## Basal-plane lattice thermal conductivity at 300 K, volume per atom and minimum direct gap in a set of crystals of space group P4_2/mnm

The table below lists the basal-plane lattice thermal conductivity at 300 K, volume per atom and minimum direct gap of 8 crystals of space group P4_2/mnm, all calculated with r2SCAN in VASP.

```
crystal,basal-plane lattice thermal conductivity at 300 K (W/(m K)),volume per atom (Å³),minimum direct gap (eV)
AlSb,17.1,31.08,1.3
AlAs,29.0,23.94,2.0
AlP,45.7,21.42,2.2
MgTe,5.3,35.15,3.1
MgSe,9.2,27.28,3.3
MgS,17.8,23.53,4.1
MgO,72.5,12.29,4.2
AlN,212.9,10.80,4.5
```

On the whole, the minimum direct gap goes down as the volume per atom goes up: where the volume per atom is larger, the minimum direct gap tends to be smaller. The tendency does not hold everywhere. Compare MgTe and AlAs: the volume per atom is 35.15 Å³ for MgTe and 23.94 Å³ for AlAs, while the minimum direct gap is 3.1 eV for MgTe and 2.0 eV for AlAs, so the minimum direct gap of MgTe is larger. Likewise, MgSe has a larger volume per atom than AlP (27.28 Å³ and 21.42 Å³, respectively), while its minimum direct gap is larger (3.3 eV against 2.2 eV). Compare AlAs and MgS. Their volumes per atom are close, at 23.94 Å³ and 23.53 Å³, while the minimum direct gap is 2.0 eV for AlAs and 4.1 eV for MgS.